### Table of density, shear modulus, Debye temperature and longitudinal speed of sound for crystals that contain indium

For 8 crystals that contain indium, the density, shear modulus, Debye temperature and longitudinal speed of sound were calculated with MACE-MPA-0 using MACE and are given below.

```
crystal            density (g/cm³)  shear modulus (GPa)  elastic Debye temperature (K)  longitudinal speed of sound (km/s)
Ga2In5N7 (R3m)                6.46                   53                            387                                 5.4
In2CuO4 (spinel)              6.42                   41                            358                                 5.1
Sc3InFe2S8 (R-3m)             3.48                   23                            310                                 5.6
ScIn3Fe2S8 (R-3m)             4.18                   28                            310                                 5.2
Ga2In4AsP5 (Cm)               4.56                   31                            295                                 4.9
In4Ni3Pt (R3)                10.30                   27                            211                                 3.7
In8AuPd (C222)                8.09                    7                            106                                 2.5
In5Cu6Ag (P3m1)               7.97                    5                            103                                 2.9
```

In general, the density is lower where the longitudinal speed of sound is higher. The tendency fails for Ga2In5N7 and Ga2In4AsP5. Although Ga2In5N7 has the higher longitudinal speed of sound, 5.4 km/s against 4.9 km/s, its density of 6.46 g/cm³ is higher than the 4.56 g/cm³ of Ga2In4AsP5. In4Ni3Pt shows the highest density in the table, 10.30 g/cm³, while Sc3InFe2S8 shows the lowest, 3.48 g/cm³.